For 7 crystals of space group R3c that contain oxygen, the lattice parameter a and minimum direct gap were calculated with HSE06, using VASP, and are collected in the table. The mean atomic mass is not a calculated result. It follows directly from the chemical formula.

\begin{tabular}{lrrr}
\hline
crystal & a (Å) & mean atomic mass (u) & minimum direct gap (eV) \\
\hline
ScAlO3 & 5.067 & 24 & 6.8 \\
LiTaO3 & 5.140 & 47 & 5.3 \\
AlGaO3 & 4.873 & 29 & 6.0 \\
AlBiO3 & 5.365 & 57 & 4.2 \\
LiNbO3 & 5.130 & 30 & 5.2 \\
ZnSnO3 & 5.274 & 46 & 3.2 \\
AlInO3 & 5.134 & 38 & 4.2 \\
\hline
\end{tabular}

The lattice parameter a ranges from 4.873 Å for AlGaO3 to 5.365 Å for AlBiO3. In general, the mean atomic mass is higher where the lattice parameter a is larger. One exception is given by ScAlO3 and AlGaO3, with values of lattice parameter a of 5.067 Å and 4.873 Å and values of mean atomic mass of 24 u and 29 u. Here the crystal with the larger lattice parameter a, ScAlO3, has the lower mean atomic mass. Although the lattice parameter a is almost equal for LiTaO3 (5.140 Å) and LiNbO3 (5.130 Å), the mean atomic mass differs clearly, at 47 u against 30 u.